# Computed minimum direct gap, ionisation energy, electron affinity and mean nearest-neighbour distance for films with (10-10) faces

The table lists the minimum direct gap, ionisation energy, electron affinity and mean nearest-neighbour distance of 13 films with (10-10) faces, calculated with PBEsol in VASP 6.6.1.

| crystal | crystal structure | film | minimum direct gap (eV) | ionisation energy (eV) | electron affinity (eV) | mean nearest-neighbour distance (Å) |
|---|---|---|---|---|---|---|
| CsMgCl3(10-10) | P6_3/mmc | 12.5 Å | 5.149 | 6.22 | 1.08 | 2.69 |
| CsCdBr3(10-10) | P6_3/mmc | 13.2 Å | 3.015 | 5.74 | 2.73 | 2.94 |
| MgSe(10-10) | wurtzite | 11.0 Å | 2.589 | 6.26 | 3.67 | 2.52 |
| ZnSe(10-10) | P6_3mc | 3.4 Å | 2.121 | 5.77 | 3.65 | 2.36 |
| ScGa2InO6(10-10) | P-3m1 | 11.5 Å | 1.978 | 6.43 | 4.56 | 1.96 |
| AlN(10-10) | P6_3/mmc | 14.3 Å | 1.879 | 4.66 | 2.78 | 1.89 |
| AlGaCu2O4(10-10) | P-3m1 | 7.6 Å | 1.566 | 4.98 | 4.06 | 1.86 |
| Ga5InN6(10-10) | P31m | 4.9 Å | 1.191 | 5.81 | 4.62 | 1.89 |
| ZnO(10-10) | wurtzite | 11.2 Å | 0.858 | 5.85 | 5.00 | 1.92 |
| NaSnSb(10-10) | P6_3mc | 3.7 Å | 0.734 | 4.62 | 4.10 | 2.88 |
| Mg3Se2S(10-10) | P-3m1 | 13.1 Å | 0.710 | 4.37 | 3.67 | 2.54 |
| InSb(10-10) | wurtzite | 12.0 Å | 0.562 | 4.55 | 3.99 | 2.80 |
| ZrSiC2(10-10) | P6_3mc | 14.2 Å | 0.375 | 3.24 | 3.00 | 1.94 |

Ordered by ionisation energy, the crystals fall roughly into the same order of minimum direct gap. Compared with CsCdBr3(10-10), ScGa2InO6(10-10) has a higher ionisation energy (6.43 eV against 5.74 eV) but a smaller minimum direct gap (1.978 eV against 3.015 eV), contrary to the trend. Among these crystals, the minimum direct gap is largest for CsMgCl3(10-10) (5.149 eV) and smallest for ZrSiC2(10-10) (0.375 eV). CsMgCl3(10-10) and MgSe(10-10) have nearly the same ionisation energy, 6.22 eV and 6.26 eV, but clearly different values of minimum direct gap, 5.149 eV and 2.589 eV.